## Summary of band gap and effective electron mass for crystals that contain selenium

Below are the band gap and effective electron mass of 10 crystals that contain selenium, as calculated using LDA in CP2K 2026.2. Relaxed structures from rev-vdW-DF2 served as the starting point for these calculations. The mean atomic mass is not a calculated result: it follows directly from the chemical formula.

```
crystal	structure	band gap (eV)	mean atomic mass (u)	electron mass (mₑ)
Ge8Te4Se3S	Pm	0.3	85	0.22
Sc2GeSb2Se7	P-3m1	0.4	80	0.27
Sn2SeS	Pmn2_1	0.5	87	0.16
Ge7SnSe8	Cm	0.6	79	0.22
MoTeSe	P6_3mc	0.6	101	0.54
Ge8TeSe4S3	Pm	0.6	70	0.23
MoSeS	P-6m2	0.6	69	0.63
Ge4Se3S	Pmc2_1	0.7	70	0.23
MnPSe3	R-3	0.8	65	1.55
Sn3SeO6	P-1	1.5	53	0.65
```

Crystals whose effective electron mass is larger mostly show a larger band gap as well. Sc2GeSb2Se7 and Ge7SnSe8 are an exception: the effective electron mass of Sc2GeSb2Se7 is larger (0.27 mₑ against 0.22 mₑ), but its band gap of 0.4 eV is smaller than that of Ge7SnSe8 (0.6 eV). Another exception concerns MoTeSe and Ge4Se3S. Although MoTeSe has the larger effective electron mass of the two, 0.54 mₑ as opposed to 0.23 mₑ, its band gap of 0.6 eV is smaller than the 0.7 eV found for Ge4Se3S.